The table lists the maximum atomic spin moment and maximum gap near the Fermi level of 15 point defects in crystals that contain titanium, calculated with PBEsol in VASP.

```
crystal	crystal structure	defect	max. spin moment of an atom (μB)	max. gap near the Fermi level (eV)
TiZnO3	R3c	12.5% Al	0.21	2.8
SrTiO3	cubic perovskite	Ti vacancy, cell of 34 atoms	0.28	2.3
TiO2	C2	Cl-doped, cell of 24 atoms	0.34	3.3
TiSeS	–	8.33% Fe, sheet	1.37	0.3
TiNiO3	R-3	O vacancy, cell of 39 atoms	1.45	0.5
BaTiO3	Amm2	Ti vacancy, cell of 29 atoms	0.37	2.4
TiSi2O6	C222	4.17% N	0.53	2.7
MgZrTiO5	Amm2	5% N	0.47	1.9
TiGeO3	–	Al-doped, sheet, cell of 30 atoms	0.14	1.7
CaTiSiO5	C2/c	Ca vacancy, cell of 31 atoms	0.41	2.8
Mg2TiGeO6	R3	Mg-on-Ge antisite, cell of 40 atoms	0.21	3.3
KLaTi2O6	Pmm2	N-doped, cell of 40 atoms	0.46	0.9
Cs2TiCu2Se4	P4_2/mcm	Mn-doped, cell of 36 atoms	3.56	0.5
Ca2Ti2MnO8	C2/m	F interstitial, cell of 27 atoms	2.43	1.3
Ba2TiMnO6	Fm-3m	Ba vacancy, cell of 29 atoms	2.23	0.5
```

In general, the maximum gap near the Fermi level falls as the maximum atomic spin moment rises, although not in every case. The Ca vacancy in CaTiSiO5 departs from this tendency: its maximum atomic spin moment is larger than that of Al-doped TiGeO3 (0.41 μB against 0.14 μB), yet its maximum gap near the Fermi level is larger (2.8 eV against 1.7 eV). Of all entries, Mn-doped Cs2TiCu2Se4 reaches the largest maximum atomic spin moment (3.56 μB), while Al-doped TiGeO3 shows the smallest (0.14 μB).